## Results for the maximum zone-centre phonon frequency without LO shift and density of crystals that contain titanium

For 8 crystals that contain titanium, the maximum zone-centre phonon frequency without LO shift and density were computed at the SevenNet-0 level with SevenNet 0.13.0. The values are given in the table.

```
crystal           structure  max. phonon at Γ, no LO shift (cm⁻¹)  density (g/cm³)
KScTi2O6               Amm2                                 744.2             3.74
Ti3VO8                 C2/m                                 735.0             4.20
TiNbSi4                F222                                 336.4             4.81
Ca2TiPbO6             Fm-3m                                 848.8             5.35
TiGe2SnO8              Cmmm                                 767.1             5.70
Sc2TiPbO6            P4/mmm                                 825.5             5.71
BaHfTi2O6               R32                                 636.9             6.84
PbTiO3     cubic perovskite                                 449.2             8.03
```

The extremes of the maximum zone-centre phonon frequency without LO shift were 848.8 cm⁻¹ for Ca2TiPbO6 and 336.4 cm⁻¹ for TiNbSi4. We found no systematic connection between the density and the maximum zone-centre phonon frequency without LO shift here.